Using MACE-MPA-0 in MACE, we obtained the elastic constant C33 and volume per atom of 10 crystals of space group P3m1. The table shows them.

\begin{tabular}{lrr}
\hline
crystal & C33 (GPa) & volume per atom (Å³) \\
\hline
Si11C & 180.1 & 18.86 \\
Si6Ge5Sn & 151.3 & 22.70 \\
Mg2Zn3CdSe6 & 92.0 & 25.93 \\
ZnSiCS & 250.2 & 14.54 \\
Ta2Si3C5 & 363.2 & 11.94 \\
MgZrN2 & 284.3 & 13.08 \\
TiSnS & 52.5 & 19.87 \\
AuPdSnBi & 118.3 & 23.48 \\
Al3In3P4N2 & 179.9 & 19.79 \\
ScInB4N6 & 420.6 & 8.60 \\
\hline
\end{tabular}

Volume per atom and elastic constant C33 mostly run in opposite directions. A larger volume per atom usually comes with a lower elastic constant C33. An exception is AuPdSnBi. Its volume per atom of 23.48 Å³ is larger than the 19.87 Å³ of TiSnS. Its elastic constant C33 of 118.3 GPa is higher than the 52.5 GPa of TiSnS. For the 3 crystals that contain tin, the volume per atom averages 22.02 Å³. The remaining crystals average 16.11 Å³. Mg2Zn3CdSe6 has the largest volume per atom, 25.93 Å³. ScInB4N6 has the smallest volume per atom, 8.60 Å³.